# Computed mean nearest-neighbour distance and longitudinal speed of sound for crystals that contain germanium

Using CP2K 2026.2 with optB88-vdW, the mean nearest-neighbour distance and longitudinal speed of sound were computed for 10 crystals that contain germanium. The table below summarises the results.

| crystal | structure | mean nearest-neighbour distance (Å) | longitudinal speed of sound (km/s) |
|---|---|---|---|
| HfGeN2 | R-3m | 2.29 | 5.7 |
| Si11Ge | Pmm2 | 2.37 | 8.2 |
| SiGe | Cm | 2.40 | 6.2 |
| SiGe | P-6m2 | 2.42 | 6.2 |
| SiGe | wurtzite | 2.43 | 6.2 |
| Si7Ge4Sn3 | Cm | 2.46 | 5.5 |
| ZnGeSbP | I2_12_12_1 | 2.49 | 4.5 |
| GeS | rock salt | 2.76 | 5.5 |
| GeSn2Te2Se | P-3m1 | 3.08 | 3.8 |
| CsGeI2Br | Pmmm | 3.15 | 2.7 |

Crystals with a higher longitudinal speed of sound tended to have a smaller mean nearest-neighbour distance. This tendency did not hold for SiGe (Cm) and HfGeN2. Although SiGe (Cm) had the higher longitudinal speed of sound (6.2 km/s against 5.7 km/s), its mean nearest-neighbour distance of 2.40 Å was larger than the 2.29 Å of HfGeN2. Averaged over the 5 crystals that contain silicon, the longitudinal speed of sound was 6.5 km/s, and over the remaining ones 4.4 km/s.